For each of 9 point defects in crystals that contain indium, the table records the gap between filled and empty levels and maximum shift of a host atom as calculated with LDA in CP2K 2026.2.

| crystal | crystal structure | defect | gap between filled and empty levels (eV) | max. shift of a host atom (Å) |
|---|---|---|---|---|
| MgIn2S4 | spinel | O interstitial, cell of 29 atoms | 1.17 | 0.5 |
| Al2GaInSe6 | R3 | Se vacancy (site 1 of 2), cell of 29 atoms | 0.65 | 1.2 |
| AlInAs2 | P-4m2 | As-on-Al antisite, +2% biaxial strain in the (001) plane, cell of 32 atoms | 0.44 | 0.1 |
| GaIn4AsP4 | R3m | As-on-P antisite (site 1 of 4), cell of 30 atoms | 0.05 | 0.1 |
| GaIn3Sb4 | I-42m | In vacancy (site 2 of 2), cell of 39 atoms | 0.00 | 0.5 |
| In4SbAsP2 | R3m | Sb-on-In antisite (next to 1 P and 3 Sb), cell of 32 atoms | 0.00 | 0.3 |
| InTe | I4/mcm | In vacancy (4-fold site), cell of 31 atoms | 0.00 | 0.5 |
| AlGaIn2As4 | R3m | In vacancy (site 1 of 2), cell of 31 atoms | 0.00 | 0.4 |
| Al3In4Sb7 | Cm | Sb vacancy (site 3 of 7), cell of 41 atoms | 0.00 | 2.8 |

No consistent connection between the gap between filled and empty levels and the maximum shift of a host atom can be seen among these crystals. Splitting the table gives a mean maximum shift of a host atom of 0.2 Å for the 4 crystals that contain arsenic and of 1.1 Å for all others.